Here we turn to 8 sheets that contain selenium. Their ionisation energy and electron affinity, as listed in the table, come from calculations with LDA performed in GPAW. Geometries were taken from an earlier relaxation with PBE+D3(BJ).

```
crystal               form  ionisation energy (eV)  electron affinity (eV)
GeSnSe2S2         2 layers                     6.0                   5.910
SnSe2         single layer                     6.2                   5.535
Hf3Se2S4      single layer                     6.0                   5.418
Y2Te2Se       single layer                     5.9                   5.162
Pt2SnSe6          2 layers                     5.4                   4.947
Bi2SbAsTe5Se  single layer                     5.3                   4.774
WMoTeSe3          2 layers                     5.5                   4.333
Ga2TeSe           2 layers                     4.9                   3.989
```

The ionisation energy ranges from 4.9 eV for Ga2TeSe to 6.2 eV for SnSe2. Where the ionisation energy is higher, the electron affinity is usually larger too. The tendency is not without exceptions. Thus SnSe2 has a higher ionisation energy than GeSnSe2S2 (6.2 eV against 6.0 eV), yet its electron affinity is smaller: 5.535 eV compared with 5.910 eV. A mean ionisation energy of 5.4 eV holds for the 4 crystals that contain tellurium, and one of 5.9 eV for all other entries.